This table gives calculated density of states near the Fermi level and Fermi velocity for 9 crystals of space group F-43m that contain copper. The calculations used PBE and were run in FLEUR. The geometries come from an earlier relaxation with PBEsol. As a quantity determined by the formula, the mean atomic mass is not among the calculated results.

```json
[
  {"crystal": "AlNiCu2", "DOS within 0.2 eV of the Fermi level (states/eV per atom)": 0.399, "mean Fermi velocity (×10⁵ m/s)": 8.103, "mean atomic mass (u)": 53},
  {"crystal": "Cu2AgBi", "DOS within 0.2 eV of the Fermi level (states/eV per atom)": 0.359, "mean Fermi velocity (×10⁵ m/s)": 7.641, "mean atomic mass (u)": 111},
  {"crystal": "LaCdCuPt", "DOS within 0.2 eV of the Fermi level (states/eV per atom)": 0.477, "mean Fermi velocity (×10⁵ m/s)": 6.005, "mean atomic mass (u)": 127},
  {"crystal": "LiCuRhBi", "DOS within 0.2 eV of the Fermi level (states/eV per atom)": 0.593, "mean Fermi velocity (×10⁵ m/s)": 5.202, "mean atomic mass (u)": 96},
  {"crystal": "LaCdCuAu", "DOS within 0.2 eV of the Fermi level (states/eV per atom)": 0.879, "mean Fermi velocity (×10⁵ m/s)": 4.555, "mean atomic mass (u)": 128},
  {"crystal": "GaCoNiCu", "DOS within 0.2 eV of the Fermi level (states/eV per atom)": 1.198, "mean Fermi velocity (×10⁵ m/s)": 2.341, "mean atomic mass (u)": 63},
  {"crystal": "AlCoNiCu", "DOS within 0.2 eV of the Fermi level (states/eV per atom)": 1.201, "mean Fermi velocity (×10⁵ m/s)": 2.318, "mean atomic mass (u)": 52},
  {"crystal": "InCoNiCu", "DOS within 0.2 eV of the Fermi level (states/eV per atom)": 1.399, "mean Fermi velocity (×10⁵ m/s)": 2.141, "mean atomic mass (u)": 74},
  {"crystal": "CoNiCuRu", "DOS within 0.2 eV of the Fermi level (states/eV per atom)": 1.222, "mean Fermi velocity (×10⁵ m/s)": 1.524, "mean atomic mass (u)": 71}
]
```

At 1.399 states/eV per atom, InCoNiCu has the highest density of states near the Fermi level in the table, and Cu2AgBi, at 0.359 states/eV per atom, has the lowest. Across the table, the density of states near the Fermi level is usually lower where the Fermi velocity is higher. Compared with Cu2AgBi, AlNiCu2 has a higher Fermi velocity (8.103 ×10⁵ m/s versus 7.641 ×10⁵ m/s) but a higher density of states near the Fermi level (0.399 states/eV per atom versus 0.359 states/eV per atom), contrary to the general pattern.